### Density of states near the Fermi level and maximum atomic spin moment for a set of films with (111) faces

This section collects density of states near the Fermi level and maximum atomic spin moment for 13 films with (111) faces. The values are results of PBEsol calculations carried out with VASP 6.6.1.

```
crystal,crystal structure,film,DOS within 0.2 eV of the Fermi level (states/eV per atom),max. spin moment of an atom (μB)
AlNi3(111),Cu3Au type,6.1 Å,1.04,0.3
Ni6CuPt(111),–,"8 Å, Pt at the surface",1.58,0.6
Cs2IrCl6(111),Fm-3m,11.7 Å,0.77,0.6
CoAg(111),–,"8 Å, Ag at the surface",0.45,1.6
Ti2Co3Pt15(111),–,"11 Å, Ti at the surface",1.45,2.0
Fe3Ge(111),Cu3Au type,4.2 Å,1.11,2.3
AlFe3(111),Cu3Au type,8.3 Å,1.00,2.3
GaFe3(111),Cu3Au type,4.2 Å,1.20,2.5
Fe(111),bcc,4.8 Å,1.38,2.8
Fe2Co3Pt15(111),–,"11 Å, Fe at the surface",1.39,3.2
MnNi3(111),–,"8 Å, Ni at the surface",1.21,3.5
GdScPt6(111),–,"9 Å, Sc at the surface",0.97,6.8
GdPt3(111),Cu3Au type,11.8 Å,0.89,6.8
```

The 5 crystals that contain platinum have a mean maximum atomic spin moment of 3.9 μB, the others one of 2.0 μB. Comparing the maximum atomic spin moment with the density of states near the Fermi level across the table reveals no consistent pattern.